### Data set on crystals of space group P6_3mc that contain carbon: formation energy and lattice parameter a

For 15 crystals of space group P6_3mc that contain carbon, the formation energy and lattice parameter a were computed with SevenNet-0 using SevenNet 0.13.0, and the results are collected in the following table. The mean atomic mass listed for each crystal is fixed by its formula rather than computed.

| crystal | formation energy (eV/atom) | a (Å) | mean atomic mass (u) |
|---|---|---|---|
| SiCO4 | -1.737 | 4.88 | 17 |
| ScNbInC | -0.602 | 3.26 | 66 |
| ErNbInC | -0.495 | 3.35 | 97 |
| YNbInC | -0.459 | 3.36 | 77 |
| LaNbInC | -0.333 | 3.38 | 90 |
| SiC | -0.279 | 3.09 | 20 |
| TiSi2C3 | -0.264 | 3.14 | 23 |
| HfSi2C3 | -0.190 | 3.23 | 45 |
| TaSiC2 | -0.121 | 3.22 | 58 |
| NbSiC2 | -0.064 | 3.22 | 36 |
| CuCSN | 0.094 | 3.85 | 30 |
| CuSeCN | 0.183 | 4.00 | 42 |
| GeC | 0.408 | 3.25 | 42 |
| SnC | 0.740 | 3.59 | 65 |
| SnPb2C | 0.857 | 3.70 | 136 |

Of the crystals listed, SnPb2C has the highest formation energy, 0.857 eV/atom, and SiCO4 has the lowest formation energy, -1.737 eV/atom. No tendency linking the lattice parameter a to the formation energy could be identified from these data. A steady increase of the formation energy is observed on going down the group in SiC -0.279 eV/atom, GeC 0.408 eV/atom, SnC 0.740 eV/atom.